### Calculated Poisson's ratio, transverse speed of sound and longitudinal speed of sound of crystals that contain lutetium

The following data cover 9 crystals that contain lutetium. Their Poisson's ratio, transverse speed of sound and longitudinal speed of sound were calculated with PBE, using GPAW.

```
crystal              Poisson's ratio  transverse speed of sound (km/s)  longitudinal speed of sound (km/s)
LuScP2O8 (I-4m2)              0.2884                             3.764                               6.903
LuAl2 (cubic Laves)           0.2039                             3.084                               5.056
LuH2 (fluorite)               0.2231                             2.593                               4.344
LuMgZn2 (Heusler)             0.2519                             2.287                               3.971
LuZnAlPd (F-43m)              0.4002                             1.553                               3.807
LuGa3 (Cu3Au type)            0.2672                             2.118                               3.757
LuAu (CsCl type)              0.3206                             1.667                               3.243
LuIn3 (Cu3Au type)            0.3124                             1.632                               3.125
LuHg (CsCl type)              0.3211                             1.499                               2.920
```

At 0.4002, the Poisson's ratio of LuZnAlPd is the highest in the table. The Poisson's ratio of LuAl2, at 0.2039, is the lowest. On the whole, a higher transverse speed of sound goes with a lower Poisson's ratio. One departure from the tendency involves LuScP2O8 and LuH2. Although LuScP2O8 has the higher transverse speed of sound of the two, at 3.764 km/s against 2.593 km/s, its Poisson's ratio of 0.2884 is higher than the 0.2231 of LuH2.